This table records the density of states near the Fermi level and defect formation energy obtained for 9 aluminium vacancies. All values were calculated with PBEsol in GPAW 26.7.0.

| crystal | crystal structure | defect | DOS within 0.4 eV of the Fermi level (states/eV per atom) | defect formation energy (eV) |
|---|---|---|---|---|
| ZrAl3 | I4/mmm | Al vacancy (site 3 of 3), cell of 31 atoms | 0.295 | 1.25 |
| BaAl4 | I4/mmm | Al vacancy (4-fold site), cell of 24 atoms | 0.333 | 0.96 |
| Ti2Al12WMo | I4/mmm | Al vacancy (next to 8 Al and 4 Ti), cell of 31 atoms | 0.399 | 1.96 |
| Al2NiRu | P4/mmm | Al vacancy, cell of 31 atoms | 0.482 | 3.79 |
| Al2Mo3C | P4_132 | Al vacancy, cell of 23 atoms | 0.572 | 0.96 |
| Ti4AlAsC2 | P-6m2 | Al vacancy, cell of 31 atoms | 0.587 | 3.00 |
| TiAlCo2 | P4/mmm | Al vacancy, cell of 31 atoms | 0.600 | 2.77 |
| AlWMo2 | Heusler | Al vacancy, cell of 31 atoms | 0.869 | 3.25 |
| LuAlNiRe | F-43m | Al vacancy, cell of 31 atoms | 0.917 | 4.79 |

A higher defect formation energy generally went together with a higher density of states near the Fermi level. The Al vacancy in Al2NiRu was an exception when compared with the Al vacancy in TiAlCo2. Its defect formation energy was higher, 3.79 eV against 2.77 eV, and yet its density of states near the Fermi level was lower, 0.482 states/eV per atom against 0.600 states/eV per atom. Each defect was neutral, and its energy was calculated for atoms exchanged with the pure elements.